**The effective hole mass and minimum direct gap of crystals of space group I-4m2**

This table holds calculated effective hole mass and minimum direct gap for 16 crystals of space group I-4m2. The method was mBJ, run in VASP. The structures used here come from an earlier relaxation with PBEsol. The mean atomic mass comes from the formula alone. No calculation is needed for it.

<table>
<tr><th>crystal</th><th>hole mass (mₑ)</th><th>minimum direct gap (eV)</th><th>mean atomic mass (u)</th></tr>
<tr><td>HfSiO4</td><td>3.284</td><td>5.5</td><td>45</td></tr>
<tr><td>Hf2TiSiO8</td><td>6.668</td><td>4.8</td><td>47</td></tr>
<tr><td>Hf2SiPbO8</td><td>1.605</td><td>3.5</td><td>60</td></tr>
<tr><td>Zn4CdS5</td><td>0.566</td><td>3.4</td><td>53</td></tr>
<tr><td>Zn2CdSe2S</td><td>0.451</td><td>2.6</td><td>72</td></tr>
<tr><td>Sc2AlInN4</td><td>0.729</td><td>2.6</td><td>36</td></tr>
<tr><td>Si2SnC3</td><td>0.488</td><td>2.6</td><td>35</td></tr>
<tr><td>Al2InAsP2</td><td>0.332</td><td>2.5</td><td>51</td></tr>
<tr><td>Al2GaAsP2</td><td>0.336</td><td>2.5</td><td>43</td></tr>
<tr><td>Al5As2P3</td><td>0.406</td><td>2.4</td><td>38</td></tr>
<tr><td>Zn3Te2Se</td><td>0.329</td><td>2.3</td><td>88</td></tr>
<tr><td>AlIn2AsP2</td><td>0.271</td><td>1.8</td><td>66</td></tr>
<tr><td>AlB2AsP2</td><td>0.345</td><td>1.4</td><td>31</td></tr>
<tr><td>Pb5TeS4</td><td>0.691</td><td>1.2</td><td>129</td></tr>
<tr><td>In2BP3</td><td>0.273</td><td>1.0</td><td>56</td></tr>
<tr><td>In3SbP2</td><td>0.170</td><td>0.7</td><td>88</td></tr>
</table>

Crystals with a larger minimum direct gap mostly have a larger effective hole mass as well. Al2InAsP2 and Pb5TeS4 break the tendency. With 2.5 eV, the minimum direct gap of Al2InAsP2 is larger than the 1.2 eV of Pb5TeS4. Its effective hole mass, 0.332 mₑ, is smaller than the 0.691 mₑ of Pb5TeS4. Split the table in two. The 3 crystals that contain hafnium average 4.6 eV in minimum direct gap. The others average 2.1 eV.